Crystals that contain lead: band gaps

The table lists band gaps for 8 crystals that contain lead, calculated with LDA (VWN) in FLEUR MaX-R8.1. The underlying structures come from a prior relaxation with rev-vdW-DF2. Mean atomic masses follow from the chemical formulas and are not results of the calculations.

```
crystal    structure  band gap (eV)  mean atomic mass (u)
Pb3SeC          P3m1          0.000                142.52
Pb4TeSe2S         Pm          0.221                143.30
ZnPbS2          P4mm          0.000                 84.17
CdPb3O4         P4mm          1.307                 99.75
Pb2SeS        P4/mmm          0.175                131.36
BePbTeS          R3m          0.000                 93.97
Pb4TeSeS2         Pm          0.281                137.44
MgCdPb2O4       P4mm          0.983                 76.89
```

The mean atomic mass and the band gap show no clear relation in this table. Of the crystals listed, 5 contain sulfur. Their mean band gap is 0.135 eV, compared with 0.763 eV for the others. Not all of these crystals are necessarily possible to make. Calculations like these do not decide this, and some exist only on paper.